Below are 14 point defects in crystals that contain silicon with their outward shift of the neighbours, defect formation energy and maximum shift of a host atom. I computed every value in MACE at the MACE-MPA-0+D3(BJ) level.

```
crystal    crystal structure                                                                 defect  mean outward shift of neighbours (Å)  defect formation energy (eV)  max. shift of a host atom (Å)
Si5GeN8                 R-3m                             N vacancy (next to 4 Si), cell of 27 atoms                                 0.026                          5.76                          0.055
Si3GeO8                 Immm                      Ge-on-Si antisite (site 2 of 2), cell of 48 atoms                                 0.074                          3.18                          0.084
TiPtSi                  Pnma                                    Ti-on-Pt antisite, cell of 24 atoms                                -0.004                          1.13                          0.088
ZnSiO3                  Imm2                                    Si-on-Zn antisite, cell of 30 atoms                                -0.023                          0.67                          0.140
SiGe5N8                  I-4                    N vacancy (next to 2 Ge and 1 Si), cell of 27 atoms                                -0.049                          2.76                          0.157
SiC                   P6_3mc                             Si vacancy (site 3 of 3), cell of 47 atoms                                 0.144                          6.50                          0.180
SiGeN2O                   Cm                                    Si-on-Ge antisite, cell of 30 atoms                                -0.104                         -2.74                          0.186
Mg4SiGeO8               P3m1                      Si-on-Mg antisite (site 1 of 2), cell of 28 atoms                                 0.050                          4.68                          0.198
Fe4Si3Ge                  R3      Si-on-Fe antisite (next to 6 Fe, 1 Ge and 6 Si), cell of 32 atoms                                 0.030                          1.14                          0.199
YTaSi2O8               I-4m2                              O vacancy (site 2 of 2), cell of 35 atoms                                -0.228                          5.13                          0.331
K6Si2O7               P2_1/c                              K vacancy (site 2 of 3), cell of 29 atoms                                 0.136                          2.22                          0.490
SiSe2                   Ibam  Si vacancy, +1.5% biaxial strain in the (100) plane, cell of 35 atoms                                -0.404                          1.67                          0.503
Si2GeN4                   Cc                             Si vacancy (site 2 of 2), cell of 27 atoms                                 0.226                          9.32                          0.754
Si3H                       –                      Si vacancy (site 2 of 3), sheet, cell of 31 atoms                                -0.570                          2.09                          1.740
```

The outward shift of the neighbours and the maximum shift of a host atom do not follow each other in any clear way here. The defects are neutral, and their energies are for atoms exchanged with the pure elements.